All values in the table come from PBEsol calculations in Quantum ESPRESSO, and they cover the density of states near the Fermi level, work function and mean nearest-neighbour distance of 9 films that contain tungsten.

| crystal | crystal structure | film | DOS within 0.2 eV of the Fermi level (states/eV per atom) | work function (eV) | mean nearest-neighbour distance (Å) |
|---|---|---|---|---|---|
| WP2(110) | C2/m | 11.6 Å | 0.468 | 4.96 | 2.3689 |
| RuWO4(100) | Cmmm | 10.1 Å | 0.613 | 5.59 | 1.9212 |
| WP(11-20) | – | 10 Å, P at the surface | 0.721 | 4.80 | 2.4205 |
| Nb3W2Mo4(10-10) | – | 12 Å, W at the surface | 0.713 | 4.24 | 2.6227 |
| TaWMo(100) | Fmm2 | 7.9 Å | 0.983 | 4.17 | 2.6050 |
| Nb2W3(010) | Fmmm | 9.0 Å | 0.765 | 4.69 | 2.7103 |
| W2Mo5(001) | C2/m | 5.2 Å | 1.141 | 3.96 | 2.5526 |
| Ta3WC2(10-10) | – | 11 Å, W at the surface | 0.573 | 4.08 | 2.1313 |
| TiW(100) | Cmmm | 9.4 Å | 1.396 | 3.88 | 2.6458 |

Crystals with a higher density of states near the Fermi level mostly have a smaller work function, though not in every case. WP(11-20) doesn't follow this. Its density of states near the Fermi level is higher than that of Ta3WC2(10-10) (0.721 states/eV per atom against 0.573 states/eV per atom), yet its work function, 4.80 eV, is larger than the 4.08 eV of Ta3WC2(10-10).

A mean work function of 4.12 eV holds for the 3 crystals that contain molybdenum, compared with 4.67 eV for the others. Of all the crystals here, RuWO4(100) has the largest work function (5.59 eV) and TiW(100) the smallest (3.88 eV).